Here we collect formation energy, mean nearest-neighbour distance and density of 12 crystals that contain osmium, each value calculated with MACE-MPA-0 using MACE.

| crystal | formation energy (eV/atom) | mean nearest-neighbour distance (Å) | density (g/cm³) |
|---|---|---|---|
| Sr2CaOsO6 (Fm-3m) | −2.3830 | 2.162 | 5.799 |
| Sr2GaOsO6 (Fm-3m) | −2.1500 | 2.146 | 7.084 |
| Ba2ZnOsO6 (Fm-3m) | −2.0354 | 2.170 | 7.465 |
| Hg2Os2O7 (Fd-3m) | −0.9216 | 2.036 | 10.578 |
| LiOsSi2O6 (Fm-3m) | −0.8303 | 2.061 | 5.101 |
| Ti2RuOs (Heusler) | −0.7396 | 2.673 | 10.934 |
| TiOs (CsCl type) | −0.7143 | 2.677 | 13.387 |
| PrOs4P12 (Im-3) | −0.6098 | 2.373 | 7.936 |
| Li2TaOsS6 (R3) | −0.6034 | 2.326 | 5.265 |
| OsS2 (Pa-3) | −0.3755 | 2.306 | 9.327 |
| V6OsGe (Pm-3) | −0.3375 | 2.426 | 8.830 |
| EuOs4Sb12 (Im-3) | −0.1531 | 2.696 | 9.484 |

The formation energy and the mean nearest-neighbour distance tend to rise together here: a higher formation energy usually comes with a larger mean nearest-neighbour distance. OsS2 and Ti2RuOs do not fit the tendency. With the higher formation energy (−0.3755 eV/atom against −0.7396 eV/atom), OsS2 still has the smaller mean nearest-neighbour distance (2.306 Å against 2.673 Å).